**Calculated Fermi velocity and density of states near the Fermi level for crystals with the rock-salt structure**

This table holds calculated Fermi velocity and density of states near the Fermi level for 12 crystals with the rock-salt structure. The method is RPBE, and the program is Quantum ESPRESSO 7.5. The mean atomic mass is read off the formula. It is not an output of the calculations.

<table>
<tr><th>crystal</th><th>mean atomic mass (u)</th><th>mean Fermi velocity (×10⁵ m/s)</th><th>DOS within 0.2 eV of the Fermi level (states/eV per atom)</th></tr>
<tr><td>LuS</td><td>103.52</td><td>8.773</td><td>0.44</td></tr>
<tr><td>TaC</td><td>96.48</td><td>9.457</td><td>0.32</td></tr>
<tr><td>HfN</td><td>96.25</td><td>10.406</td><td>0.32</td></tr>
<tr><td>NbN</td><td>53.46</td><td>8.500</td><td>0.47</td></tr>
<tr><td>ZrN</td><td>52.62</td><td>9.853</td><td>0.35</td></tr>
<tr><td>NbC</td><td>52.46</td><td>7.951</td><td>0.38</td></tr>
<tr><td>ZrC</td><td>51.62</td><td>5.607</td><td>0.15</td></tr>
<tr><td>NiO</td><td>37.35</td><td>4.008</td><td>0.98</td></tr>
<tr><td>VO</td><td>33.47</td><td>2.146</td><td>0.97</td></tr>
<tr><td>VN</td><td>32.47</td><td>4.184</td><td>0.87</td></tr>
<tr><td>VC</td><td>31.48</td><td>4.573</td><td>0.58</td></tr>
<tr><td>TiN</td><td>30.94</td><td>6.870</td><td>0.44</td></tr>
</table>

Crystals with a higher mean atomic mass mostly have a higher Fermi velocity too. TiN and NiO are one counterexample. The mean atomic mass of NiO (37.35 u) is higher than that of TiN (30.94 u), but the Fermi velocity of NiO (4.008 ×10⁵ m/s) is lower than that of TiN (6.870 ×10⁵ m/s). Another pair that does not fit is LuS and HfN. With 103.52 u against 96.25 u, LuS has the higher mean atomic mass. Its Fermi velocity, however, is lower: 8.773 ×10⁵ m/s for LuS against 10.406 ×10⁵ m/s for HfN. The 3 crystals that contain vanadium have a mean Fermi velocity of 3.634 ×10⁵ m/s. The others average 7.936 ×10⁵ m/s. Swapping one element for the next one down its group raises the Fermi velocity each time: TiN 6.870 ×10⁵ m/s, ZrN 9.853 ×10⁵ m/s, HfN 10.406 ×10⁵ m/s.